For 9 indium-doped crystals, the distance to the site's neighbours and change in volume per atom were calculated with rev-vdW-DF2, using VASP 6.6.1, and are collected in the table.

| crystal | crystal structure | defect | mean distance to neighbours (Å) | change in volume (%) |
|---|---|---|---|---|
| CdH2O2 | P-3m1 | In-doped, +1% biaxial strain in the (0001) plane, cell of 30 atoms | 2.2355 | 1.28 |
| MgSnO2 | Pm | In-doped, cell of 24 atoms | 2.3643 | -1.94 |
| TiPtS4 | P-3m1 | In-doped, cell of 24 atoms | 2.5949 | -0.14 |
| Mo2SeS3 | Imm2 | In-doped, cell of 24 atoms | 2.6456 | 2.78 |
| TaPtSe4 | P-3m1 | In-doped, cell of 24 atoms | 2.6774 | 1.60 |
| PtSnSe4 | P2/m | In-doped, cell of 24 atoms | 2.7591 | -2.02 |
| HfSnSe4 | P-3m1 | In-doped, cell of 24 atoms | 2.7703 | -0.69 |
| WMoTe3S | P3m1 | In-doped, cell of 24 atoms | 2.7871 | 3.45 |
| WSnTe4 | P-6m2 | In-doped, cell of 24 atoms | 3.1214 | -0.01 |

The distance to the site's neighbours is largest for In-doped WSnTe4 and smallest for In-doped CdH2O2, with values of 3.1214 Å and 2.2355 Å respectively. In these data, the distance to the site's neighbours gives no clear indication of the change in volume per atom. A similar distance to the site's neighbours, 2.7591 Å for In-doped PtSnSe4 and 2.7871 Å for In-doped WMoTe3S, is accompanied by a clearly different change in volume per atom: -2.02 % and 3.45 % respectively.